Calculated maximum atomic spin moment, density and mean nearest-neighbour distance for crystals that contain oxygen

Each of the 13 crystals that contain oxygen in the table was calculated with PBE in VASP, and the table gives the resulting maximum atomic spin moment, density and mean nearest-neighbour distance.

| crystal | structure | max. spin moment of an atom (μB) | density (g/cm³) | mean nearest-neighbour distance (Å) |
|---|---|---|---|---|
| V2CuO6 | C2/m | 0.592 | 3.730 | 1.744 |
| Fe2SiO4 | spinel | 3.584 | 4.816 | 1.798 |
| NiO | P4_2/mnm | 1.429 | 5.201 | 1.920 |
| VMnO3 | R-3 | 4.096 | 4.938 | 1.920 |
| Ti2CrNiO6 | R3 | 2.656 | 4.909 | 1.937 |
| TaV3O8 | C2/m | 1.360 | 6.030 | 1.964 |
| Na2CoSiO4 | C2/m | 2.518 | 4.124 | 1.985 |
| LiMn2AgO4 | P2/m | 3.579 | 5.365 | 2.005 |
| MnZnSn2O6 | R3 | 4.441 | 6.177 | 2.070 |
| ZrHf2MoO8 | Amm2 | 1.698 | 8.492 | 2.081 |
| RuPbO3 | Imma | 1.126 | 9.358 | 2.120 |
| Hf2TiNbO8 | I-4m2 | 0.480 | 8.301 | 2.154 |
| FeAgTeO | R3m | 3.453 | 6.490 | 2.453 |

The largest maximum atomic spin moment in the table belongs to MnZnSn2O6 (4.441 μB), the smallest to Hf2TiNbO8 (0.480 μB). The maximum atomic spin moment and the density vary largely independently of one another across the table. Averaged over the 3 crystals that contain manganese, the maximum atomic spin moment is 4.039 μB, while the remaining crystals average 1.890 μB.